Computed values for crystals of three elements: Debye temperature, density and elastic constant C13

Calculated with PET-MAD-S 1.6 in UPET, the Debye temperature, density and elastic constant C13 of 6 crystals of three elements are set out below.

\begin{tabular}{lrrrr}
\hline
crystal & structure & elastic Debye temperature (K) & density (g/cm³) & C13 (GPa) \\
\hline
In3SbP2 & P3m1 & 243.32 & 5.12 & 33.5 \\
In2AsP & I-42d & 253.32 & 5.15 & 48.9 \\
AgHF2 & R-3m & 121.20 & 4.40 & 52.8 \\
Ge3Sn3N8 & R3 & 465.17 & 6.17 & 88.6 \\
YGaN2 & R-3m & 445.83 & 6.50 & 94.2 \\
Zr3HfN4 & P-6m2 & 630.40 & 8.86 & 111.0 \\
\hline
\end{tabular}

At 8.86 g/cm³, the density of Zr3HfN4 is the highest in the table. The density of AgHF2, at 4.40 g/cm³, is the lowest. On the whole, a higher density goes with a higher Debye temperature. One departure from the tendency involves YGaN2 and Ge3Sn3N8. Although YGaN2 has the higher density of the two, at 6.50 g/cm³ against 6.17 g/cm³, its Debye temperature of 445.83 K is lower than the 465.17 K of Ge3Sn3N8. Of the crystals listed, 3 contain nitrogen. Their mean density is 7.18 g/cm³, compared with 4.89 g/cm³ for the others.